## Crystals that contain nitrogen: band gaps from calculation

The band gaps shown for these 11 crystals that contain nitrogen are calculated values, obtained with HSE06 in VASP. These calculations start from structures that had already been relaxed with PBE. The mean atomic mass column is read off the formula, not computed in the runs.

```
crystal	band gap (eV)	mean atomic mass (u)
GaInAsN (Pmm2)	0.0	68.4
HfTiN2 (P4/mmm)	0.0	63.6
Y9Sc2InN12 (C2/m)	1.5	48.9
Sc3InN4 (Cmmm)	1.9	38.2
YAlN2 (R3m)	2.9	36.0
ScAl2InN4 (P2/m)	3.1	33.7
YAl2N3 (P-3m1)	1.7	30.8
LiZnN (half-Heusler)	1.7	28.8
LiZnN (P-43m)	1.9	28.8
Al5InN6 (C2/m)	4.6	27.8
YAl2BN4 (Pm)	3.1	26.2
```

In most rows, band gap and mean atomic mass pull in opposite directions: a larger band gap usually comes with a lower mean atomic mass. One pair that goes against it is YAlN2 and LiZnN (half-Heusler). Although YAlN2 has the larger band gap, 2.9 eV compared with 1.7 eV, its mean atomic mass of 36.0 u is higher than the 28.8 u of LiZnN (half-Heusler). ScAl2InN4 and LiZnN (P-43m) break the pattern as well. At 3.1 eV, ScAl2InN4 has the larger band gap of the two, compared with 1.9 eV for LiZnN (P-43m), and its mean atomic mass is nevertheless higher, at 33.7 u against 28.8 u.